# Fermi velocity and density of states near the Fermi level in a set of crystals that contain silicon

The Fermi velocity and density of states near the Fermi level tabulated here were calculated for 11 crystals that contain silicon. The calculations used PBEsol and were run in FLEUR. Unlike the other columns, the mean atomic mass is taken from the formula rather than from the calculations.

```
crystal	structure	mean Fermi velocity (×10⁵ m/s)	mean atomic mass (u)	DOS within 0.2 eV of the Fermi level (states/eV per atom)
HfSiCN	R3m	6.59	58.1	0.25
HfSi	Cmmm	5.21	103.3	0.42
TaSiGe2	R-3m	6.00	88.6	0.42
BePt2Si	Heusler	7.38	106.8	0.45
TiNbSi2	Immm	5.44	49.2	0.48
HfTaSi2	Pmmm	5.96	103.9	0.50
NbSiC2	P-4m2	3.55	36.3	0.64
Ni3Si	Fm-3m	4.59	51.0	0.66
Ir2SiGe	Heusler	3.17	121.3	1.16
NiMoSi	half-Heusler	2.07	60.9	1.19
FeSi	zinc blende	1.99	42.0	1.52
```

As a rule, though not without exceptions, the crystals with a higher Fermi velocity are those with a lower density of states near the Fermi level. One departure from the trend involves HfTaSi2 and HfSi. The Fermi velocity is 5.96 ×10⁵ m/s for HfTaSi2 and 5.21 ×10⁵ m/s for HfSi, whereas the density of states near the Fermi level is 0.50 states/eV per atom and 0.42 states/eV per atom respectively, so the density of states near the Fermi level of HfTaSi2 is higher despite its higher Fermi velocity.